The following table gathers calculated formation energy, density and mean nearest-neighbour distance for 11 crystals of space group Ima2. The calculations were performed in VASP 6.6.1 at the PBEsol level. The column giving the mean atomic mass is derived from the formula, not from the calculations.

<table>
<tr><th>crystal</th><th>mean atomic mass (u)</th><th>formation energy (eV/atom)</th><th>density (g/cm³)</th><th>mean nearest-neighbour distance (Å)</th></tr>
<tr><td>MgZn2HgO4</td><td>52.5</td><td>-1.42</td><td>6.3</td><td>1.987</td></tr>
<tr><td>MgZrN2</td><td>35.9</td><td>-0.98</td><td>3.5</td><td>2.026</td></tr>
<tr><td>Zn2SeS</td><td>60.4</td><td>-0.73</td><td>4.8</td><td>2.353</td></tr>
<tr><td>GaAlP2</td><td>39.7</td><td>-0.49</td><td>3.2</td><td>2.361</td></tr>
<tr><td>In2TeSe</td><td>109.1</td><td>-0.32</td><td>6.3</td><td>2.877</td></tr>
<tr><td>TaGeP2Cl</td><td>70.2</td><td>-0.19</td><td>5.6</td><td>2.373</td></tr>
<tr><td>In2AsP</td><td>83.9</td><td>-0.19</td><td>5.2</td><td>2.572</td></tr>
<tr><td>GaBP2</td><td>35.6</td><td>-0.18</td><td>3.8</td><td>2.077</td></tr>
<tr><td>GaInSbAs</td><td>95.3</td><td>-0.13</td><td>5.6</td><td>2.578</td></tr>
<tr><td>GaInSb2</td><td>107.0</td><td>-0.08</td><td>5.6</td><td>2.697</td></tr>
<tr><td>Se2C</td><td>56.7</td><td>0.78</td><td>4.0</td><td>1.988</td></tr>
</table>

Averaged over the 4 crystals that contain indium, the density is 5.7 g/cm³, compared with 4.5 g/cm³ for the others. Taken as a whole, the table shows the mean atomic mass increasing with the density, albeit not in every case. The tendency does not hold for MgZn2HgO4 and In2AsP. Although the density of MgZn2HgO4 is higher (6.3 g/cm³ as against 5.2 g/cm³), its mean atomic mass of 52.5 u is lower than the 83.9 u of In2AsP. The lower density of In2AsP comes about despite its heavier atoms, because they take up more space, 26.8 Å³ per atom compared with 13.7 Å³ for MgZn2HgO4. A similar departure is seen for GaBP2 relative to GaAlP2: with a density of 3.8 g/cm³ against 3.2 g/cm³, GaBP2 has the higher value, and yet its mean atomic mass is lower, 35.6 u compared with 39.7 u for GaAlP2. Why should GaAlP2 be less dense than GaBP2 when its atoms are heavier? The answer is the volume per atom, 20.3 Å³ for GaAlP2 as against 15.6 Å³, which more than offsets the greater mass.